The maximum zone-centre phonon frequency without LO shift, mean nearest-neighbour distance and density of crystals of three elements

For 7 crystals of three elements, we calculated the maximum zone-centre phonon frequency without LO shift, mean nearest-neighbour distance and density with PBE, using Quantum ESPRESSO. The results are collected in the table that follows. The mean atomic mass was not computed in the calculations but derived from the formula.

```
crystal	max. phonon at Γ, no LO shift (cm⁻¹)	mean nearest-neighbour distance (Å)	mean atomic mass (u)	density (g/cm³)
HfPtGe (half-Heusler)	174.40	2.678	148.7	12.525
TiMoN2 (P-6m2)	581.37	2.154	43.0	7.190
InAlN2 (Pmn2_1)	702.43	1.962	42.5	5.399
BaSrO2 (P4/mmm)	278.12	2.706	64.2	5.369
MgZn3O4 (P3m1)	569.94	1.997	35.6	4.800
GeSiC2 (P6_3mc)	860.20	1.920	31.2	4.572
TiCO4 (I4_1/amd)	977.54	1.503	20.6	3.976
```

Of all the crystals in the table, HfPtGe has the highest density, at 12.525 g/cm³, and TiCO4 has the lowest, at 3.976 g/cm³. There is a general tendency in the table for a higher mean atomic mass to go along with a higher density. The tendency does not hold everywhere. Compared with TiMoN2, BaSrO2 has a higher mean atomic mass (64.2 u against 43.0 u) but a lower density (5.369 g/cm³ against 7.190 g/cm³). Why is BaSrO2 less dense than TiMoN2 despite its heavier atoms? The difference in volume per atom, 19.87 Å³ against 9.92 Å³, accounts for it fully. If we separate the 3 crystals that contain oxygen from the rest, the mean density comes to 4.715 g/cm³ for that group and 7.421 g/cm³ for the others.